Crystals of three elements: maximum zone-centre phonon frequency without LO shift, estimated Vickers hardness, longitudinal speed of sound and Debye temperature

The table below lists maximum zone-centre phonon frequency without LO shift, estimated Vickers hardness, longitudinal speed of sound and Debye temperature for 6 crystals of three elements, calculated with PET-OMat-S in UPET.

| crystal | structure | max. phonon at Γ, no LO shift (cm⁻¹) | estimated Vickers hardness (GPa) | longitudinal speed of sound (km/s) | elastic Debye temperature (K) |
|---|---|---|---|---|---|
| Si4SnC5 | P3m1 | 913.26 | 23 | 9.5 | 869.49 |
| Al3As2P | Cmc2_1 | 415.00 | 6 | 6.3 | 424.49 |
| Si5Ge5Sn2 | P3m1 | 429.76 | 6 | 5.3 | 358.68 |
| In6PN5 | P3m1 | 534.39 | 6 | 5.0 | 333.98 |
| Al4GaSb5 | R3m | 320.52 | 4 | 4.5 | 270.75 |
| In5As4N | I-4m2 | 355.95 | 4 | 4.1 | 246.26 |

Si4SnC5 has the highest Debye temperature here, at 869.49 K, and In5As4N the lowest, at 246.26 K. Debye temperature and longitudinal speed of sound put the crystals in precisely the same order.